Comparison of crystals of space group P-3m1 by volume per atom and c-axis lattice thermal conductivity at 300 K

We calculated the volume per atom and c-axis lattice thermal conductivity at 300 K of 8 crystals of space group P-3m1 with PBEsol in VASP and list the results below.

```
crystal     volume per atom (Å³)  c-axis lattice thermal conductivity at 300 K (W/(m K))
MgAl2C2                    11.39                                                      14
Zr2SN2                     14.26                                                       9
Sc2GaN3                    10.60                                                       8
CaMg2P2                    21.15                                                       7
Sr2CaS3                    25.23                                                       7
BaCa2As2                   31.91                                                       2
Mg2ZnS3                    16.85                                                       2
BaCaLi2Bi2                 28.37                                                       2
```

Averaged over the 4 crystals that contain calcium, the c-axis lattice thermal conductivity at 300 K is 4 W/(m K), against 8 W/(m K) for the rest. The c-axis lattice thermal conductivity at 300 K broadly decreases as the volume per atom increases across the table. The trend does not hold for Sr2CaS3 relative to Mg2ZnS3. The volume per atom is larger for Sr2CaS3 (25.23 Å³) than for Mg2ZnS3 (16.85 Å³), while the c-axis lattice thermal conductivity at 300 K is higher for Sr2CaS3 (7 W/(m K)) than for Mg2ZnS3 (2 W/(m K)).